**Computed lattice parameter b, lattice parameter a and density of states near the Fermi level of crystals of space group Pmmm that contain silicon**

Using r2SCAN+rVV10 in VASP, we computed the lattice parameter b, lattice parameter a and density of states near the Fermi level of 6 crystals of space group Pmmm that contain silicon. The table summarizes these results.

\begin{tabular}{lrrr}
\hline
crystal & b (Å) & a (Å) & DOS within 0.2 eV of the Fermi level (states/eV per atom) \\
\hline
Ti3NbSi2Ge2 & 4.5562 & 3.64 & 0.53 \\
Ti3WSi4 & 4.3621 & 3.51 & 0.52 \\
Ti3TaSi4 & 4.3509 & 3.58 & 0.54 \\
Ti3VSi4 & 4.1957 & 3.52 & 0.58 \\
ZrWSi2 & 3.9130 & 3.51 & 0.52 \\
ZrHfSi2 & 3.8829 & 3.78 & 0.40 \\
\hline
\end{tabular}

No systematic dependence of the lattice parameter a on the density of states near the Fermi level appears in these data.